Point defects in crystals that contain niobium compared by maximum shift of a host atom and density of states near the Fermi level

The table lists the maximum shift of a host atom and density of states near the Fermi level of 11 point defects in crystals that contain niobium, which we calculate with GFN1-xTB in tblite.

```
crystal,crystal structure,defect,max. shift of a host atom (Å),DOS within 0.4 eV of the Fermi level (states/eV per atom)
Nb5Se4,I4/m,"Nb vacancy (12-fold site), cell of 26 atoms",0.22,1.39
NbS2,–,"S-on-Nb antisite, sheet, cell of 36 atoms",0.17,0.77
Nb3S4,P6_3/m,"C interstitial, cell of 29 atoms",0.69,0.73
NbWS4,–,"S vacancy (next to 2 Nb and 1 W), sheet, cell of 35 atoms",0.23,0.51
NbWMo2S8,P3m1,"Mo vacancy (site 1 of 2), cell of 35 atoms",0.10,0.48
NbW3S8,Pmm2,"Nb-on-W antisite (site 3 of 3), cell of 24 atoms",0.11,0.48
NbMoS4,P-6m2,"H interstitial, cell of 25 atoms",0.06,0.34
NbW2MoS8,Pmm2,"O interstitial, cell of 25 atoms",0.36,0.33
NbSi3C4,P3m1,"Si-on-Nb antisite, cell of 32 atoms",0.25,0.32
NbMo3S8,Pmm2,"S vacancy (site 3 of 4), cell of 23 atoms",0.19,0.24
NbW3SeS7,Pm,"S vacancy (site 1 of 7), cell of 23 atoms",0.30,0.22
```

Across the table, the density of states near the Fermi level does not follow the maximum shift of a host atom in any clear way. The density of states near the Fermi level ranges from 0.22 states/eV per atom for the S vacancy in NbW3SeS7 to 1.39 states/eV per atom for the Nb vacancy in Nb5Se4.